**Point defects in crystals that contain beryllium, distance to the site's neighbours and change in volume per atom**

The distance to the site's neighbours and change in volume per atom in this table come from PBE calculations in the unnamed code and cover 11 point defects in crystals that contain beryllium.

```
crystal       crystal structure                      defect  mean distance to neighbours (Å)  change in volume (%)
BeCdSn2P4                   I-4  Ga-doped, cell of 32 atoms                            2.398                −1.673
MgBe8CdCu2                P-4m2  Ni-doped, cell of 48 atoms                            2.607                −0.588
Zn3Be2Te3Se2                R3m  Sb-doped, cell of 30 atoms                            2.572                −0.469
BeCdTeSe                   P3m1  Sb-doped, cell of 36 atoms                            2.562                −0.283
MgBe3O4                   I-42m  Cu-doped, cell of 64 atoms                            1.936                −0.078
BaBe3O4                   P-62c   F-doped, cell of 64 atoms                            1.824                 0.524
Ca2Be4As3P                   Cm  Te-doped, cell of 50 atoms                            2.554                 1.130
YNbBe2SiGe                 P3m1                    11.1% Sb                            2.328                 1.252
Be3CuO4                    Amm2   F-doped, cell of 32 atoms                            2.088                 2.652
Be2Al3GaO8                   Pm  Cd-doped, cell of 42 atoms                            2.110                 3.169
BeF2                     P3_121   B-doped, cell of 27 atoms                            1.425                 5.662
```

Distance to the site's neighbours ranges from 1.425 Å for B-doped BeF2 up to 2.607 Å for Ni-doped MgBe8CdCu2. Where the change in volume per atom is larger, the distance to the site's neighbours is usually smaller. One case against the trend: for YNbBe2SiGe with 11.1% Sb the change in volume per atom is 1.252 % and the distance to the site's neighbours is 2.328 Å, for Cu-doped MgBe3O4 the change in volume per atom is −0.078 % and the distance to the site's neighbours is 1.936 Å. The larger change in volume per atom here comes with the larger distance to the site's neighbours. Of the entries, 3 contain cadmium. Their mean distance to the site's neighbours is 2.522 Å, while the other crystals come to 2.105 Å.